The table lists the density and elastic constant C13 of 13 crystals of space group R-3m that contain carbon, calculated at the PET-OMat-S level with UPET 0.3.1.

| crystal | density (g/cm³) | C13 (GPa) |
|---|---|---|
| Sc2Fe17C3 | 6.88 | 68 |
| TaNb4C5 | 8.93 | 206 |
| HfW4C5 | 14.86 | 243 |
| Zr2Nb2MoC5 | 7.37 | 172 |
| Ta4NbC5 | 12.92 | 219 |
| Hf2Ti2C3N | 9.29 | 124 |
| TaNbCN | 11.09 | 201 |
| YNbC2 | 6.42 | 113 |
| Sc4C3 | 3.18 | 85 |
| LaNbC2 | 7.18 | 114 |
| Mg3ZnC4N8 | 2.78 | 60 |
| Ta4VC5 | 12.82 | 205 |
| NbAlC2 | 5.60 | 131 |

Among the crystals considered, HfW4C5 has the highest density (14.86 g/cm³), while Mg3ZnC4N8 has the lowest (2.78 g/cm³). In general, the density is higher where the elastic constant C13 is higher, although the relation is not strict.

This tendency is not without exceptions. Although TaNb4C5 has the higher elastic constant C13 (206 GPa against 201 GPa for TaNbCN), its density of 8.93 g/cm³ is lower than that of TaNbCN, 11.09 g/cm³. Another deviation is found for Zr2Nb2MoC5 relative to Hf2Ti2C3N. Despite a higher elastic constant C13 (172 GPa versus 124 GPa), Zr2Nb2MoC5 has a density of 7.37 g/cm³, which is lower than the 9.29 g/cm³ obtained for Hf2Ti2C3N. Crystals that contain tantalum, 4 in number, show a mean density of 11.44 g/cm³, whereas the others show a mean of 7.06 g/cm³.

Calculations of this kind do not establish whether all of these crystals can be synthesised, and some of them exist only as hypothetical structures.